Using MACE-MPA-0 in MACE, I worked out the volume per atom, density and minimum optical phonon frequency for 12 crystals of the Cu3Au type, and these calculated values make up the table below. The mean atomic mass was not calculated but simply worked out from each formula.

```
crystal  volume per atom (Å³)  density (g/cm³)  mean atomic mass (u)  min. optical phonon at Γ (cm⁻¹)
NaPb3                   29.83             8.97                   161                             46.8
AuSn3                   25.02             9.18                   138                            -25.8
NbW3                    17.35            15.42                   161                             52.1
Al3Ag                   16.68             4.70                    47                             87.7
InIr3                   15.79            18.18                   173                             66.4
Ti3Cu                   15.59             5.51                    52                            128.4
AuRh3                   15.00            14.00                   126                            113.7
NiW3                    14.61            17.34                   153                             96.0
InCu3                   14.41             8.80                    76                             95.6
Fe3Pd                   12.99             8.75                    68                            125.5
Co3Pd                   12.16             9.67                    71                             92.3
Fe3As                   12.15             8.28                    61                            113.7
```

Of the crystals in the table, NaPb3 has the largest volume per atom (29.83 Å³) and Fe3As has the smallest volume per atom (12.15 Å³). Crystals whose minimum optical phonon frequency is higher mostly turn out to have a smaller volume per atom. One exception concerns Ti3Cu and Co3Pd. The minimum optical phonon frequency is higher for Ti3Cu (128.4 cm⁻¹) than for Co3Pd (92.3 cm⁻¹), while the volume per atom of Ti3Cu, at 15.59 Å³, is larger than that of Co3Pd, at 12.16 Å³. Negative values in this table should be read as imaginary phonon frequencies. Where one appears, the structure is not stable in the form considered.